Calculated elastic constant C13 and lattice parameter a of crystals of space group P3m1 that contain sulfur

The table lists 14 crystals of space group P3m1 that contain sulfur with their elastic constant C13 and lattice parameter a, all calculated with r2SCAN in the unnamed plane-wave code.

| crystal | C13 (GPa) | a (Å) |
|---|---|---|
| Cd4SeS3 | 42 | 4.20 |
| ScAgS2 | 56 | 3.78 |
| Hg4SeS3 | 41 | 4.23 |
| Zn3TeS2 | 37 | 3.99 |
| MgCd3Se2S2 | 39 | 4.21 |
| Zn2Cd2SeS3 | 43 | 4.00 |
| Cd2HgSe2S | 39 | 4.29 |
| Mg3TeSeS | 31 | 4.26 |
| Zn3TeSeS | 35 | 4.05 |
| Mg2Zn2SeS3 | 41 | 3.95 |
| MgCd5Se3S3 | 39 | 4.22 |
| Zn5CdTe5S | 29 | 4.28 |
| Zn5HgTe5S | 30 | 4.29 |
| Zn2CdHgS4 | 46 | 3.97 |

In most cases a crystal whose lattice parameter a is larger than another's has an elastic constant C13 that is lower. One case against the tendency: Hg4SeS3 has a lattice parameter a of 4.23 Å and Zn3TeS2 one of 3.99 Å, but the elastic constant C13 of Hg4SeS3 (41 GPa) is higher than that of Zn3TeS2 (37 GPa).

These calculations say nothing about whether each crystal can be made, and some of them exist only on paper.